### Calculated lattice thermal conductivity at 300 K, elastic constant C12 and mean nearest-neighbour distance for crystals that contain magnesium

I ran r2SCAN calculations in the unnamed plane-wave code for 6 crystals that contain magnesium. The table gives their lattice thermal conductivity at 300 K, elastic constant C12 and mean nearest-neighbour distance.

| crystal | structure | lattice thermal conductivity at 300 K (W/(m K)) | C12 (GPa) | mean nearest-neighbour distance (Å) |
|---|---|---|---|---|
| MgO | zinc blende | 123.5 | 110.77 | 1.9762 |
| Mg2ZnCdO4 | P3m1 | 20.7 | 95.48 | 1.9887 |
| MgZn2Te3 | P3m1 | 10.9 | 30.49 | 2.6700 |
| MgHg4S5 | I-4m2 | 1.1 | 38.19 | 2.5324 |
| MgO | P4_2/mnm | 78.6 | 100.30 | 1.9511 |
| MgO | rock salt | 58.8 | 94.67 | 2.1022 |

The highest elastic constant C12 belongs to MgO (zinc blende), with 110.77 GPa. The lowest belongs to MgZn2Te3, with 30.49 GPa. Mean nearest-neighbour distance and elastic constant C12 mostly move in opposite directions. Where the mean nearest-neighbour distance is larger, the elastic constant C12 is usually lower. MgO (zinc blende) is one case that doesn't fit. Its mean nearest-neighbour distance of 1.9762 Å is larger than the 1.9511 Å of MgO (P4_2/mnm). Its elastic constant C12 of 110.77 GPa is higher than the 100.30 GPa of MgO (P4_2/mnm).